### Crystals of space group Fm-3m: band gap, mean nearest-neighbour distance and density

The table lists band gap, mean nearest-neighbour distance and density for 9 crystals of space group Fm-3m, all calculated with PBEsol in Quantum ESPRESSO.

| crystal | band gap (eV) | mean nearest-neighbour distance (Å) | density (g/cm³) |
|---|---|---|---|
| Cs2AuAsI6 | 0.00 | 3.1033 | 5.7 |
| RbK2BiCl6 | 3.81 | 2.9892 | 2.6 |
| K2YAgBr6 | 3.00 | 2.9768 | 3.8 |
| Nb3W | 0.00 | 2.7991 | 11.4 |
| AlAg3 | 0.00 | 2.7663 | 8.9 |
| AlW3 | 0.00 | 2.7104 | 15.7 |
| Cs2SeCl6 | 2.59 | 2.6789 | 3.4 |
| Na3GaF6 | 5.44 | 2.1127 | 3.1 |
| TiAlBi2O6 | 0.00 | 2.0614 | 8.6 |

Of the crystals in the table, AlW3 has the highest density, 15.7 g/cm³, and RbK2BiCl6 the lowest density, 2.6 g/cm³. As a rule, a larger band gap goes with a lower density in this table. Compare K2YAgBr6 with Cs2SeCl6: K2YAgBr6 has the larger band gap, 3.00 eV against 2.59 eV, and still its density (3.8 g/cm³) is higher than that of Cs2SeCl6 (3.4 g/cm³). On average, the density is 11.1 g/cm³ for the 3 crystals that contain aluminium and 5.0 g/cm³ for the others.